This table covers 9 point defects in crystals that contain boron. Its columns give the substitution energy and density of states near the Fermi level. The numbers come from PBE calculations run in GPAW.

```
crystal	crystal structure	defect	substitution energy (eV)	DOS within 0.4 eV of the Fermi level (states/eV per atom)
Be2B	antifluorite	Al-doped, cell of 48 atoms	0.0	0.257
Ti6Sn2B	P-62m	Al-doped, cell of 27 atoms	0.5	0.880
FeNiB	Amm2	Pd-doped, cell of 24 atoms	0.8	0.814
AlB4Sb5	R3m	S-doped, cell of 30 atoms	1.0	0.161
MgB2	P6/mmm	Ga-doped, cell of 24 atoms	1.2	0.215
Ta2VB6	R-3m	Mo-doped, cell of 36 atoms	1.3	0.410
InBP2	R3m	Ge-doped, cell of 28 atoms	1.4	0.201
VB2	P6/mmm	Mn-doped, cell of 24 atoms	1.7	0.449
WB2	P6_3/mmc	Cl-doped, cell of 48 atoms	8.7	0.288
```

Which crystal has the highest substitution energy? The answer is Cl-doped WB2, with 8.7 eV. The lowest substitution energy is found for Al-doped Be2B, with 0.0 eV. We looked for a connection between the density of states near the Fermi level and the substitution energy. In this table, none is clearly visible.

The defect energies are for atoms exchanged with the pure elements. All of the defects are neutral.